### Point defects in crystals that contain arsenic and their change in volume per atom, substitution energy and maximum gap near the Fermi level

For 10 point defects in crystals that contain arsenic, this entry gives change in volume per atom, substitution energy and maximum gap near the Fermi level as obtained from r2SCAN calculations in the unnamed code.

```
crystal      crystal structure                      defect  change in volume (%)  substitution energy (eV)  max. gap near the Fermi level (eV)
Ba2MgAs2                Cmc2_1  Cs-doped, cell of 30 atoms                   1.0                       2.8                                1.29
Al5GaAs3P3                P3m1  Pb-doped, cell of 48 atoms                   1.6                       2.7                                0.76
AlGa3As2P2                  Cm  Ge-doped, cell of 32 atoms                   0.8                       1.9                                1.42
AlGa5As6                    R3  Si-doped, cell of 24 atoms                  −0.2                       1.8                                1.06
Al2AsP                   P-4m2  Ti-doped, cell of 32 atoms                   0.8                       0.8                                0.78
BeCdSn2As4               I-42m  Li-doped, cell of 40 atoms                   1.3                       0.4                                0.26
Al3Ga4As5P2                R3m  In-doped, cell of 42 atoms                   1.1                       0.4                                1.21
GaB5As6                     Cm  Si-doped, cell of 36 atoms                  −0.7                       0.3                                0.51
ZnSnAs2                  I-42d   S-doped, cell of 32 atoms                   0.3                       0.1                                0.23
LuAsO4                I4_1/amd  Mo-doped, cell of 48 atoms                   1.1                      −0.9                                3.49
```

Across these crystals, substitution energies and changes in volume per atom vary without evident connection. A mean change in volume per atom of 1.1 % holds for the 4 crystals that contain phosphorus. For the remaining crystals it is 0.5 %. In this set the change in volume per atom is largest for Pb-doped Al5GaAs3P3 (1.6 %) and smallest for Si-doped GaB5As6 (−0.7 %).

For these energies, the defects are taken as neutral and atoms are exchanged with the pure elements.